VASP calculations at the PBE level gave the maximum gap near the Fermi level and distance to the site's neighbours of 8 vanadium-doped crystals shown in the table.

| crystal | crystal structure | defect | max. gap near the Fermi level (eV) | mean distance to neighbours (Å) |
|---|---|---|---|---|
| NaCrSe2 | R-3m | V-doped, cell of 28 atoms | 0.431 | 2.59 |
| W3MoO12 | Pmm2 | V-doped, cell of 32 atoms | 0.440 | 1.84 |
| TaSbO5 | Pm | V-doped, cell of 28 atoms | 1.161 | 1.98 |
| SiC | P6_3mc | V-doped, cell of 48 atoms | 1.254 | 1.97 |
| BaSrTi2O6 | Imm2 | V-doped, cell of 40 atoms | 1.624 | 1.98 |
| Li2ZrTeO6 | R3 | V-doped, cell of 40 atoms | 2.654 | 1.92 |
| SnSiO4 | P2 | V-doped, cell of 36 atoms | 2.779 | 1.77 |
| SrMoO4 | I4_1/a | V-doped, cell of 24 atoms | 3.382 | 1.73 |

The maximum gap near the Fermi level ranges from 0.431 eV for V-doped NaCrSe2 to 3.382 eV for V-doped SrMoO4. A larger maximum gap near the Fermi level usually goes together with a smaller distance to the site's neighbours in this table. The trend is broken by V-doped BaSrTi2O6 and V-doped W3MoO12. With 1.624 eV, V-doped BaSrTi2O6 has a larger maximum gap near the Fermi level than V-doped W3MoO12 with 0.440 eV, but the distance to the site's neighbours of V-doped BaSrTi2O6 (1.98 Å) is larger than that of V-doped W3MoO12 (1.84 Å).